Table of distance to the site's neighbours and change in volume per atom for point defects in crystals that contain phosphorus

The following table holds results for 6 point defects in crystals that contain phosphorus, namely their distance to the site's neighbours and change in volume per atom. These were computed with PET-MAD-S 1.6 in UPET 0.3.1.

| crystal | crystal structure | defect | mean distance to neighbours (Å) | change in volume (%) |
|---|---|---|---|---|
| AlP | zinc blende | S-doped, cell of 54 atoms | 2.440 | -0.145 |
| TaP | I4_1md | 25% Nb | 2.538 | 0.634 |
| Ga2InP3 | Cm | 25% Zn | 2.368 | -0.270 |
| AlGa2SbP2 | P3m1 | N-doped, cell of 24 atoms | 2.091 | -4.029 |
| MoP | P6_3/mmc | 6.25% S | 2.447 | 0.041 |
| AlGa3P4 | P-4m2 | 8.33% Zn | 2.341 | -0.022 |

In this table, a larger change in volume per atom mostly goes along with a larger distance to the site's neighbours. One exception is AlGa3P4 with 8.33% Zn compared with S-doped AlP: its change in volume per atom is larger, -0.022 % against -0.145 %, but its distance to the site's neighbours of 2.341 Å is smaller than the 2.440 Å of S-doped AlP. Looking at the change in volume per atom column, TaP with 25% Nb comes out on top with 0.634 % and N-doped AlGa2SbP2 at the bottom with -4.029 %. Taken together, the 3 crystals in the table that contain gallium have a mean change in volume per atom of -1.440 %. For the other crystals, the mean is 0.177 %.